For each of 6 point defects in crystals that contain zirconium, we calculated the maximum gap near the Fermi level, distance to the site's neighbours, change in volume per atom and maximum atomic spin moment with r2SCAN, using VASP.

| crystal | crystal structure | defect | max. gap near the Fermi level (eV) | mean distance to neighbours (Å) | change in volume (%) | max. spin moment of an atom (μB) |
|---|---|---|---|---|---|---|
| Cs2ZrI6 | Fm-3m | Ta-doped, cell of 36 atoms | 1.5 | 2.8009 | -0.91 | 0.73 |
| ZrHf2SnO8 | Pmmm | Nb-doped, cell of 24 atoms | 2.6 | 2.0707 | -0.31 | 0.71 |
| Zr3HfO8 | P-4m2 | 16.7% Ta | 3.8 | 1.9863 | -0.33 | 0.70 |
| Zr3N2O3 | Cmc2_1 | 25% C | 1.7 | 2.2206 | 1.33 | 0.38 |
| ZrO2 | P4_2/nmc | 6.25% Ag | 3.2 | 2.0791 | 0.84 | 0.30 |
| ZrHfGe2O8 | I-4 | 12.5% Ga | 4.5 | 1.8572 | 0.50 | 0.10 |

In this set, a larger maximum gap near the Fermi level generally comes with a smaller distance to the site's neighbours, although the relation is not strict. ZrO2 with 6.25% Ag goes against the trend when set beside Nb-doped ZrHf2SnO8. Its maximum gap near the Fermi level is larger, 3.2 eV against 2.6 eV, while its distance to the site's neighbours is larger, 2.0791 Å against 2.0707 Å. The maximum gap near the Fermi level ranges from 1.5 eV for Ta-doped Cs2ZrI6 to 4.5 eV for ZrHfGe2O8 with 12.5% Ga. The 3 crystals that contain hafnium have a mean maximum gap near the Fermi level of 3.6 eV, compared with 2.1 eV for the rest.